## Calculated change in volume per atom and distance to the site's neighbours of point defects in crystals that contain indium

We calculated the change in volume per atom and distance to the site's neighbours for 15 point defects in crystals that contain indium with r2SCAN in VASP, and the results are listed below.

| crystal | crystal structure | defect | change in volume (%) | mean distance to neighbours (Å) |
|---|---|---|---|---|
| GaIn3As4 | Amm2 | S-doped, cell of 32 atoms | 0.56 | 2.658 |
| Ga3In2As5 | Cm | 25% Ge | -0.56 | 2.522 |
| GaIn2N3 | P3m1 | 25% Mg | -2.79 | 2.098 |
| YInN2 | Cmmm | 6.25% C | 0.78 | 2.406 |
| AlIn2Sb3 | I-4m2 | 25% Ge | -1.29 | 2.749 |
| In | I4/mmm | Zn-doped, cell of 27 atoms | -1.38 | 3.260 |
| LuInAu2 | Heusler | 25% Al | -1.91 | 2.847 |
| Ga3In2Sb2As3 | R3m | Si-doped, cell of 30 atoms | -2.53 | 2.498 |
| InTl | R-3m | 25% Cd | -3.53 | 3.376 |
| InTe | I4/mcm | 25% Br | -0.06 | 2.848 |
| GaInAs2 | Cm | 16.7% S | 0.49 | 2.537 |
| InN | rock salt | 25% Si | 45.12 | 2.697 |
| Sc3AlIn2N6 | Cm | 16.7% O | 0.27 | 2.318 |
| GaIn3Te3Se | Cm | 8.33% I | 2.29 | 2.865 |
| InCuSe2 | I-42d | Au-doped, cell of 32 atoms | 1.49 | 2.595 |

The distance to the site's neighbours runs from 2.098 Å for GaIn2N3 with 25% Mg up to 3.376 Å for InTl with 25% Cd. Knowing the change in volume per atom of a crystal here does not tell you much about its distance to the site's neighbours. If you take only the 4 crystals that contain nitrogen, their distance to the site's neighbours averages 2.380 Å, compared with 2.796 Å for the rest.